**Computed values of net spin moments per atom for crystals that contain oxygen**

For 13 crystals that contain oxygen, the net spin moments per atom were calculated with revTPSS, using VASP 6.6.1, and are given below. Structural relaxation had been done beforehand with PBE. The mean atomic mass was taken from the formula and was not calculated.

| crystal | structure | mean atomic mass (u) | net moment per atom (μB) |
|---|---|---|---|
| CsNiP3O9 | R3 | 31 | 0.143 |
| AlFe2BiO6 | R3 | 44 | 0.000 |
| KNiP3O9 | R3 | 24 | 0.143 |
| VO2 | rutile | 28 | 0.333 |
| ZrHf2VO8 | Pmm2 | 52 | 0.083 |
| TiVO4 | Cmmm | 27 | 0.167 |
| Fe3NiO4 | Pm-3m | 36 | 1.750 |
| Ti3NbO8 | C2/m | 30 | 0.066 |
| Ba2RuSnO6 | C2/m | 59 | 0.202 |
| ScFeBi2O6 | Cm | 61 | 0.500 |
| SrCeNiO4 | I4mm | 50 | 0.258 |
| HfTi2VO8 | Pmmm | 38 | 0.083 |
| TiFeO3 | R3c | 30 | 0.800 |

The net spin moment per atom ranged from 0.000 μB for AlFe2BiO6 to 1.750 μB for Fe3NiO4. No clear relation between the net spin moment per atom and the mean atomic mass was seen in this table. These calculations did not establish that all of the crystals can be made. Some of them have been described only on paper.